The following data cover 16 tellurium vacancies. For each, the table gives the defect formation energy, maximum shift of a host atom and outward shift of the neighbours, calculated with PET-OMat-S+D3(BJ) in UPET.

```
crystal,crystal structure,defect,defect formation energy (eV),max. shift of a host atom (Å),mean outward shift of neighbours (Å)
CdHgTeSe,P3m1,"Te vacancy, cell of 35 atoms",1.355,0.8,-0.45
Sb2Te2S,R3m,"Te vacancy (3-fold site), cell of 34 atoms",1.391,0.2,-0.18
BiSb3Te5S,Cm,"Te vacancy (site 2 of 5), cell of 29 atoms",1.415,0.2,-0.08
Bi3SbTe5S,Pm,"Te vacancy (site 5 of 5), cell of 29 atoms",1.422,0.4,-0.14
BiSb3Te4Se2,Cm,"Te vacancy (site 1 of 4), cell of 29 atoms",1.609,0.3,-0.17
Sb2TeSe2,R3m,"Te vacancy, +2% biaxial strain in the (0001) plane, cell of 34 atoms",1.665,0.2,-0.11
HgZnTe2,R3m,"Te vacancy (next to 3 Hg and 1 Zn), +2.4% biaxial strain in the (0001) plane, cell of 27 atoms",1.674,0.9,-0.49
Zn3Cd3Te5Se,P3m1,"Te vacancy (site 4 of 5), cell of 35 atoms",2.009,1.0,-0.72
BiSbTe3,–,"Te vacancy (next to 3 Bi and 3 Sb), sheet, cell of 34 atoms",2.013,0.4,-0.17
Ga3InTe2S2,P3m1,"Te vacancy (site 2 of 2), cell of 31 atoms",2.097,0.4,-0.40
Ga2TeSe,P-6m2,"Te vacancy, cell of 31 atoms",2.116,0.4,-0.41
Na4Ag4Te2SeS,I4mm,"Te vacancy, cell of 23 atoms",2.128,0.4,-0.13
Mg3TeSeS,P3m1,"Te vacancy, cell of 53 atoms",2.615,0.6,-0.36
Mo2TeSe3,Pmm2,"Te vacancy, cell of 23 atoms",2.794,0.1,-0.06
Zn2TeSe,P-4m2,"Te vacancy, cell of 31 atoms",2.876,0.8,-0.20
Cs4CdHgTe2,R-3m,"Te vacancy, −2% biaxial strain in the (0001) plane, cell of 31 atoms",3.078,0.3,0.06
```

The outward shift of the neighbours ranges from -0.72 Å for the Te vacancy in Zn3Cd3Te5Se to 0.06 Å for the Te vacancy in Cs4CdHgTe2. Broadly, the outward shift of the neighbours moves against the maximum shift of a host atom: a larger maximum shift of a host atom mostly goes with a smaller outward shift of the neighbours. Compare the Te vacancy in Na4Ag4Te2SeS with the Te vacancy in Sb2Te2S: the maximum shift of a host atom of the Te vacancy in Na4Ag4Te2SeS is larger (0.4 Å against 0.2 Å), while its outward shift of the neighbours is larger (-0.13 Å against -0.18 Å). This runs against the tendency. The same departure from the tendency also appears for the Te vacancy in Zn2TeSe and the Te vacancy in Ga2TeSe: the maximum shift of a host atom of the Te vacancy in Zn2TeSe is larger (0.8 Å versus 0.4 Å), but its outward shift of the neighbours is larger, at -0.20 Å compared with -0.41 Å. For the 3 crystals that contain zinc, the mean outward shift of the neighbours comes to -0.47 Å. The remaining crystals give a mean of -0.20 Å. The defects are neutral, and their energies are for atoms exchanged with the pure elements.